Computed work function and density of states near the Fermi level across films with (11-20) faces

This table gathers calculated values of work function and density of states near the Fermi level for 13 films with (11-20) faces. The calculations used LDA and were run in VASP. The crystal structures were relaxed beforehand with PBE.

| crystal | crystal structure | film | work function (eV) | DOS within 0.2 eV of the Fermi level (states/eV per atom) |
|---|---|---|---|---|
| NiPdTeSe(11-20) | P3m1 | 5.9 Å | 5.1 | 0.59 |
| Al3NiPt(11-20) | P3m1 | 8.3 Å | 4.9 | 0.35 |
| MoP(11-20) | WC type | 6.5 Å | 4.8 | 0.79 |
| SnP(11-20) | P-3m1 | 8.3 Å | 4.8 | 0.18 |
| WN(11-20) | WC type | 10.0 Å | 4.8 | 0.51 |
| Mg2Sn2As3(11-20) | R3m | 6.1 Å | 4.5 | 0.27 |
| TiSiN2(11-20) | R-3m | 5.6 Å | 4.4 | 0.64 |
| NbN(11-20) | WC type | 8.9 Å | 4.3 | 0.58 |
| NbP(11-20) | WC type | 10.0 Å | 4.3 | 0.59 |
| CaAl2GaAs(11-20) | P3m1 | 6.3 Å | 4.2 | 0.42 |
| TaWN2(11-20) | P3m1 | 9.2 Å | 4.1 | 0.45 |
| BaSi2(11-20) | CdI2 type | 6.1 Å | 3.4 | 0.58 |
| Y2C(11-20) | – | 7 Å, Y at the surface | 3.0 | 0.93 |

The work function ranges from 3.0 eV for Y2C(11-20) to 5.1 eV for NiPdTeSe(11-20). Across these crystals, the density of states near the Fermi level gives little guide to the work function. NiPdTeSe(11-20) and BaSi2(11-20) have nearly the same density of states near the Fermi level (0.59 states/eV per atom and 0.58 states/eV per atom) but clearly different work functions (5.1 eV and 3.4 eV).